**Comparing defect formation energy and gap between filled and empty levels across point defects in crystals that contain lutetium**

For this part of the report we calculated the defect formation energy and gap between filled and empty levels of 9 point defects in crystals that contain lutetium using PBEsol in the unnamed code, and the results are collected in the table.

| crystal | crystal structure | defect | defect formation energy (eV) | gap between filled and empty levels (eV) |
|---|---|---|---|---|
| Lu2NbVO8 | I-4 | Li interstitial, cell of 25 atoms | −0.3 | 0.00 |
| LuV4AgO12 | P-1 | V interstitial, cell of 37 atoms | −0.2 | 0.03 |
| LuInAsCl | – | As-on-In antisite, sheet, cell of 36 atoms | 1.3 | 0.47 |
| LuTlSe2 | R-3m | Cu interstitial, cell of 29 atoms | 1.8 | 0.00 |
| LuScSi2O7 | C2 | O vacancy (site 3 of 4), cell of 32 atoms | 5.5 | 3.83 |
| La2LuScO6 | Pm | O vacancy (site 4 of 6), cell of 29 atoms | 6.2 | 0.43 |
| SrLu2O4 | Cmcm | Kr interstitial, cell of 29 atoms | 7.0 | 2.12 |
| LuGaO3 | Cm | Lu vacancy (6-fold site), cell of 29 atoms | 10.9 | 0.00 |
| LuAsO4 | I4_1/amd | Lu vacancy, cell of 47 atoms | 16.0 | 0.00 |

Comparing the gap between filled and empty levels with the defect formation energy does not show a clear pattern for these crystals. For these neutral defects, the energies assume that atoms are exchanged with the pure elements.